The data set covers 10 films with (001) faces. For each of them the table gives the work function and density of states near the Fermi level, calculated with PBE in Quantum ESPRESSO 7.5.

```
crystal       crystal structure                     film  work function (eV)  DOS within 0.2 eV of the Fermi level (states/eV per atom)
PdWSi(001)                 Pnma                    3.7 Å               4.369                                                      0.612
NiCu4(001)                 C2/m                    5.4 Å               4.492                                                      0.552
W(001)                      bcc                    9.6 Å               4.162                                                      0.979
Cu4GeSb(001)                  –  12 Å, Ge at the surface               4.439                                                      0.309
FeCo(001)                  Imma                    4.0 Å               4.754                                                      0.764
ZrTe(001)                  Pnma                   14.1 Å               3.764                                                      0.810
ScS(001)                      –   8 Å, Sc at the surface               2.884                                                      0.464
WSi2(001)                I4/mmm                   11.8 Å               4.506                                                      0.513
Pt2Mo(001)                 Immm                    8.4 Å               5.395                                                      0.938
PtSn4(001)                 Ccce                   13.1 Å               4.201                                                      0.489
```

In this table Pt2Mo(001) reaches the largest work function, 5.395 eV, while ScS(001) has the smallest work function, 2.884 eV. In this table I see no clear relation between the density of states near the Fermi level and the work function.